# Point defects in crystals that contain cadmium, calculated gap between filled and empty levels and maximum shift of a host atom

All values in this table were calculated with r2SCAN, using VASP. It covers the gap between filled and empty levels and maximum shift of a host atom of 7 point defects in crystals that contain cadmium.

| crystal | crystal structure | defect | gap between filled and empty levels (eV) | max. shift of a host atom (Å) |
|---|---|---|---|---|
| Zn2CdS3 | P3m1 | Zn vacancy (site 1 of 2), cell of 23 atoms | 0.000 | 0.20 |
| BaCd2P2 | P-3m1 | Ba vacancy, cell of 29 atoms | 0.000 | 0.09 |
| Cd5Te4S | R3m | Cd vacancy (site 2 of 5), cell of 29 atoms | 0.000 | 0.31 |
| CdPb4Te4S | R3m | Cd-on-Pb antisite (site 1 of 4), cell of 30 atoms | 0.806 | 0.24 |
| CdTe | wurtzite | Te-on-Cd antisite, cell of 36 atoms | 0.868 | 0.29 |
| Cd5HgSe3S3 | P3m1 | Cd interstitial, cell of 37 atoms | 0.943 | 1.73 |
| Zn2Cd2Se3S | Pm | S interstitial, cell of 33 atoms | 1.477 | 1.14 |

Crystals with a larger maximum shift of a host atom generally had a larger gap between filled and empty levels as well. The Cd vacancy in Cd5Te4S and the Cd-on-Pb antisite in CdPb4Te4S went against this trend. The Cd vacancy in Cd5Te4S had the larger maximum shift of a host atom of the two (0.31 Å against 0.24 Å), yet its gap between filled and empty levels was smaller: 0.000 eV against 0.806 eV.